We calculated net spin moments per atom for 17 crystals that contain oxygen with WC, using SIESTA, and put the results in the table below. The geometries come from an earlier relaxation with PBEsol. Just to be clear, the mean atomic mass comes from the formula, not from the calculations.

| crystal | net moment per atom (μB) | mean atomic mass (u) |
|---|---|---|
| Ba2LaRuO6 (P-1) | 0.300 | 61.1 |
| Ca2ZrRuO6 (I4/m) | 0.199 | 36.8 |
| TiMn2O4 (spinel) | 1.426 | 31.7 |
| La3Al2FeO9 (P4/mmm) | 0.156 | 44.7 |
| BaCoSO (Cmcm) | 0.718 | 61.1 |
| Ba4CoCuHg2O8 (I4/mmm) | 0.118 | 75.1 |
| MnO (R-3m) | 0.000 | 35.5 |
| Li2CrCoO4 (C2/m) | 0.000 | 23.6 |
| HfVO4 (P-42_1m) | 0.167 | 48.9 |
| BaCoO3 (P6_3/mmc) | 0.200 | 48.9 |
| V6O7F5 (Amm2) | 0.611 | 28.5 |
| Ba2ZrRuO6 (P4/mmm) | 0.162 | 56.3 |
| MnCr2O4 (I4_1md) | 0.000 | 31.8 |
| TiFe2O4 (spinel) | 1.143 | 31.9 |
| ZrCuO3 (R-3) | 0.000 | 40.6 |
| MgCdNiO3 (Cmcm) | 0.264 | 40.6 |
| MgCdCu2O4 (Pm) | 0.001 | 41.0 |

Between net spin moment per atom and mean atomic mass there's no clear relation in this table. Keep in mind that some of these crystals exist only on paper, and calculations of this kind can't say whether every one of them can be made.